## Films that contain lead: calculated band gap, ionisation energy and electron affinity

In the following table you will find 13 films that contain lead together with their band gap, ionisation energy and electron affinity. All of these numbers were calculated with LAK in VASP. The geometries were fixed in advance by a relaxation with PBEsol, and these calculations used them as they were.

| crystal | crystal structure | film | band gap (eV) | ionisation energy (eV) | electron affinity (eV) |
|---|---|---|---|---|---|
| PbF2(010) | Pnma | 5.8 Å | 4.87 | 6.387 | 1.519 |
| PbCl2(100) | Pnma | 15.1 Å | 3.35 | 5.982 | 2.632 |
| BaPbH2Cl2(100) | – | 9 Å, Pb at the surface | 2.64 | 5.150 | 2.506 |
| PbSe(110) | – | 9 Å, Pb at the surface | 1.51 | 4.906 | 3.395 |
| Pb2TeSe(11-20) | R-3m | 4.4 Å | 1.54 | 4.834 | 3.290 |
| MgPbO2(100) | P4/nmm | 6.0 Å | 1.89 | 4.793 | 2.900 |
| Pb5TeSe2S2(11-20) | R-3m | 8.6 Å | 1.46 | 4.789 | 3.330 |
| Pb3Te2Se(110) | I4/mmm | 12.7 Å | 1.36 | 4.583 | 3.220 |
| SnPb4Se5(010) | R-3m | 8.6 Å | 1.14 | 4.570 | 3.434 |
| PbTe(001) | rock salt | 9.7 Å | 1.00 | 4.505 | 3.502 |
| Pb2SeS(110) | P4mm | 18.4 Å | 1.36 | 4.489 | 3.134 |
| Pb3SeS2(110) | I4/mmm | 6.0 Å | 1.99 | 4.417 | 2.423 |
| PbSnS2(110) | P4/mmm | 8.8 Å | 0.44 | 3.645 | 3.204 |

The band gap ranges from 0.44 eV for PbSnS2(110) to 4.87 eV for PbF2(010). On the whole, the ionisation energy is higher where the band gap is larger, though not in every case. The tendency does not hold for Pb3SeS2(110) and Pb5TeSe2S2(11-20). The band gap of Pb3SeS2(110) is 1.99 eV and that of Pb5TeSe2S2(11-20) is 1.46 eV, but the ionisation energy of Pb3SeS2(110), 4.417 eV, is lower than the 4.789 eV of Pb5TeSe2S2(11-20).